Tabulated defect formation energy and density of states near the Fermi level of point defects in crystals that contain nitrogen

Listed below are 7 point defects in crystals that contain nitrogen together with their defect formation energy and density of states near the Fermi level, as calculated with PBEsol using VASP 6.6.1.

| crystal | crystal structure | defect | defect formation energy (eV) | DOS within 0.4 eV of the Fermi level (states/eV per atom) |
|---|---|---|---|---|
| Hf4C3N | R-3m | N-on-C antisite (site 1 of 2), cell of 32 atoms | −2.02 | 0.18 |
| Ta5NbN6 | P-6 | N vacancy, cell of 35 atoms | 3.65 | 0.19 |
| Hf2CN | R-3m | C vacancy, cell of 31 atoms | 1.75 | 0.24 |
| TaNbN2 | P-3m1 | Nb vacancy, cell of 35 atoms | 3.20 | 0.33 |
| ZrTiN2 | R-3m | N interstitial, cell of 29 atoms | 3.66 | 0.35 |
| TiTa2Nb2N5 | I4/mmm | Ta vacancy, cell of 49 atoms | −0.11 | 0.39 |
| Zr3HfTi2N6 | Cm | Ti-on-Zr antisite (site 1 of 3), cell of 36 atoms | 0.15 | 0.39 |

The values in the table reveal no clear connection between defect formation energy and density of states near the Fermi level. Splitting the table by whether the crystals contain titanium gives a mean density of states near the Fermi level of 0.38 states/eV per atom for those 3 and 0.23 states/eV per atom for the rest.

Only neutral defects are considered, and their energies assume atoms exchanged with the pure elements.